## Point defects in crystals that contain sulfur: gap between filled and empty levels and defect formation energy

What follows are the calculated gap between filled and empty levels and defect formation energy of 15 point defects in crystals that contain sulfur. The method was PBE, and the program was SIESTA.

| crystal | crystal structure | defect | gap between filled and empty levels (eV) | defect formation energy (eV) |
|---|---|---|---|---|
| ZnS | wurtzite | S vacancy, −1% biaxial strain in the (0001) plane, cell of 35 atoms | 2.29 | 2.325 |
| Si2TeS3 | C2 | S-on-Te antisite, cell of 36 atoms | 2.24 | −0.904 |
| ScGaS3 | – | Sc-on-Ga antisite, sheet, cell of 35 atoms | 1.20 | −2.332 |
| W2MoS6 | – | S vacancy (next to 2 Mo and 1 W), sheet, cell of 26 atoms | 0.89 | 2.879 |
| ZnHgS2 | P3m1 | Zn-on-Hg antisite, cell of 36 atoms | 0.80 | −1.092 |
| InCuGeS4 | I-4 | S-on-Ge antisite, cell of 35 atoms | 0.68 | 3.014 |
| GaTlSeS | – | S-on-Se antisite, sheet, cell of 36 atoms | 0.55 | −0.033 |
| PbS | rock salt | O interstitial, cell of 33 atoms | 0.46 | −0.209 |
| MoTeS | – | Mo vacancy, sheet, cell of 35 atoms | 0.09 | 4.326 |
| Ge4SnTe4S | Cm | Te vacancy (site 1 of 4), cell of 29 atoms | 0.03 | 2.183 |
| HfAg2WS6 | R3 | Hf-on-Ag antisite (6-fold site), cell of 30 atoms | 0.00 | −4.294 |
| MnCr2S4 | spinel | Mn vacancy, cell of 27 atoms | 0.00 | 1.740 |
| MgCd4Te4S | Cm | Cd vacancy (site 4 of 4), cell of 29 atoms | 0.00 | 2.663 |
| Zn5CdS6 | P3m1 | Li interstitial, cell of 37 atoms | 0.00 | 0.862 |
| Ge2TeS | Cm | Ge interstitial, cell of 37 atoms | 0.00 | 1.566 |

In this table, the defect formation energy and the gap between filled and empty levels show no clear relation.

No defect here is charged. Atoms added or removed are exchanged with the pure elements.